### Minimum optical phonon frequency, mean nearest-neighbour distance, Young's modulus and transverse speed of sound for a set of crystals of space group Cm

Consider 9 crystals of space group Cm. For each of them, minimum optical phonon frequency, mean nearest-neighbour distance, Young's modulus and transverse speed of sound were calculated with PET-OMat-S+D3(BJ), using UPET, and the results are collected in the table.

| crystal | min. optical phonon at Γ (cm⁻¹) | mean nearest-neighbour distance (Å) | Young's modulus (GPa) | transverse speed of sound (km/s) |
|---|---|---|---|---|
| TaNb2Sb3 | 69.99 | 2.77 | 166 | 2.6 |
| Al3SbAsP | 50.29 | 2.44 | 93 | 3.2 |
| GaIn2SbAs2 | 41.98 | 2.57 | 66 | 2.2 |
| Ga3BSbAs3 | 38.61 | 2.31 | 96 | 2.6 |
| Al2In3SbP4 | 38.23 | 2.46 | 81 | 2.7 |
| BeCd5SeS5 | 37.01 | 2.40 | 50 | 2.0 |
| In3SbAs2 | 28.49 | 2.68 | 57 | 2.0 |
| Al2In4SbAs5 | 21.21 | 2.56 | 67 | 2.3 |
| Cd5HgTe3Se3 | 19.73 | 2.70 | 32 | 1.4 |

Next, set transverse speed of sound against Young's modulus. On the whole, the crystals with a higher transverse speed of sound are those with a higher Young's modulus. Al3SbAsP runs against this trend. Its transverse speed of sound is higher than that of TaNb2Sb3 (3.2 km/s against 2.6 km/s), yet its Young's modulus is lower (93 GPa against 166 GPa). Splitting the table helps. For the 3 crystals that contain aluminium, the mean transverse speed of sound is 2.7 km/s, and for the remaining ones it is 2.1 km/s.